On the formation energies of crystals that contain hafnium

The table below lists the formation energies of 11 crystals that contain hafnium, which I calculated with r2SCAN in GPAW. The mean atomic mass in the table is not a result of the calculations. It follows directly from the formula.

\begin{tabular}{lrrr}
\hline
crystal & structure & formation energy (eV/atom) & mean atomic mass (u) \\
\hline
ScHfGa4 & Pmma & -0.489 & 83.7 \\
Hf3TaSi8 & C222 & -0.469 & 78.4 \\
ZrHfTi2O8 & P2 & -3.496 & 41.1 \\
ZrHf3Si4 & Pc & -0.890 & 92.4 \\
ZrHfNi8As4 & Cmmm & -0.533 & 74.2 \\
Ca3Sc2HfO9 & P-3m1 & -3.075 & 35.5 \\
HfSi3S8 & C2/m & -0.674 & 43.3 \\
HfSi3O8 & Fmm2 & -3.017 & 32.6 \\
Hf3Nb3C2N4 & C2/m & -1.358 & 74.5 \\
HfNb3O8 & Pmmm & -2.970 & 48.8 \\
Zr7HfN8 & C2/m & -1.946 & 58.1 \\
\hline
\end{tabular}

At one end of the range in formation energy stands Hf3TaSi8 with -0.469 eV/atom, at the other ZrHfTi2O8 with -3.496 eV/atom. Broadly, I see mean atomic mass and formation energy rising and falling together here, in the sense that a higher mean atomic mass tends to come with a higher formation energy. I would point to ZrHfTi2O8 and HfSi3O8 as a case that goes against this. Although ZrHfTi2O8 has the higher mean atomic mass (41.1 u, compared with 32.6 u), its formation energy (-3.496 eV/atom) is lower than that of HfSi3O8 (-3.017 eV/atom). The mean formation energy is -3.139 eV/atom for the 4 crystals that contain oxygen and -0.908 eV/atom for all others.